What you see in the table are the band gaps of 10 crystals of space group P3m1, calculated with LDA (VWN) using FLEUR MaX-R8.1. We took the structures as relaxed with LDA and did not relax them again. The mean atomic mass is just the formula's atomic masses averaged, so it is not an output of the calculations.

\begin{tabular}{lrr}
\hline
crystal & band gap (eV) & mean atomic mass (u) \\
\hline
Ga3SbAs2 & 0.0 & 80 \\
Ga3AsPN & 0.0 & 55 \\
In3AsPN & 0.0 & 77 \\
In3AsP2 & 0.2 & 80 \\
MgZn2O3 & 1.3 & 34 \\
MgZn2Se3 & 1.4 & 65 \\
Mg3ZnO4 & 2.2 & 25 \\
AlGa2N3 & 2.5 & 35 \\
GaAl3N4 & 3.5 & 26 \\
LaScO3 & 3.5 & 46 \\
\hline
\end{tabular}

If you sort by mean atomic mass, the band gap tends to drop as you go along. It is a tendency, not a strict rule. LaScO3 and Mg3ZnO4 go against the trend. LaScO3 has the higher mean atomic mass of the two (46 u versus 25 u), but its band gap of 3.5 eV is larger than the 2.2 eV we get for Mg3ZnO4. The 4 crystals that contain arsenic have a mean band gap of 0.1 eV. For the rest, the mean is 2.4 eV.